Minimum direct gap and effective hole mass, computed for crystals of space group Cm

We calculated minimum direct gap and effective hole mass for 15 crystals of space group Cm with PBEsol, using Quantum ESPRESSO, and put the results in the table below. The mean atomic mass follows directly from the chemical formula, so no calculation was needed for it.

```
crystal      mean atomic mass (u)  minimum direct gap (eV)  hole mass (mₑ)
Al3Ga2AsP4                     42                      1.8           0.267
Sc2SiSnO7                      32                      4.1           2.146
GaAlSb2                        85                      0.4           0.110
LaY3O6                         50                      4.2           1.032
AlGa3AsP3                      50                      1.4           0.199
Sc3GaInN5                      39                      1.4           0.490
AlGa7N8                        39                      2.1           0.526
Ga5As4P                        68                      0.7           0.115
AlGa2B3N6                      24                      3.7           0.634
Al3Ga3InSb7                    90                      0.4           0.078
Ga4As3P                        67                      0.7           0.125
Si3GeC4                        26                      2.7           0.659
Al5GaSb2P4                     48                      0.6           0.282
Zn5SeS4                        53                      1.8           0.351
YGa5N6                         43                      1.8           1.410
```

- Averaged over the 11 crystals that contain gallium, minimum direct gap comes to 1.4 eV. For all the others it's 3.2 eV.
- Roughly speaking, crystals with a larger minimum direct gap tend to have a larger effective hole mass too.
- One exception is AlGa2B3N6 against YGa5N6: AlGa2B3N6 has the larger minimum direct gap (3.7 eV versus 1.8 eV), but its effective hole mass is smaller, 0.634 mₑ versus 1.410 mₑ.